**The density of states near the Fermi level and work function of films with (11-20) faces**

Here the calculated density of states near the Fermi level and work function are shown for 11 films with (11-20) faces. The values come from PBE calculations carried out in CP2K. The crystal structures used here were relaxed beforehand with PBEsol.

| crystal | crystal structure | film | DOS within 0.2 eV of the Fermi level (states/eV per atom) | work function (eV) |
|---|---|---|---|---|
| TiTaC2(11-20) | R-3m | 7.7 Å | 0.342 | 3.99 |
| NbSiC2(11-20) | P6_3mc | 8.0 Å | 0.398 | 3.78 |
| CdSnSb2(11-20) | R3m | 6.9 Å | 0.548 | 4.74 |
| TaNbC2(11-20) | P-6m2 | 4.5 Å | 0.580 | 3.97 |
| CuAuSn2(11-20) | P-3m1 | 4.2 Å | 0.598 | 4.52 |
| PtTeSe(11-20) | P3m1 | 7.9 Å | 0.670 | 4.98 |
| Ti2NO(11-20) | R-3m | 9.0 Å | 0.689 | 2.96 |
| SrMn2As2(11-20) | P-3m1 | 7.9 Å | 0.702 | 3.39 |
| Nb4C3(11-20) | R-3m | 4.7 Å | 0.786 | 3.70 |
| Re(11-20) | hcp | 6.9 Å | 0.900 | 4.71 |
| RuMo(11-20) | WC type | 5.5 Å | 1.140 | 4.38 |

Knowing the work function of a crystal in this set says little about its density of states near the Fermi level. A similar work function does not mean a similar density of states near the Fermi level here. The work function is 4.74 eV for CdSnSb2(11-20) and 4.71 eV for Re(11-20), while the density of states near the Fermi level is 0.548 states/eV per atom and 0.900 states/eV per atom.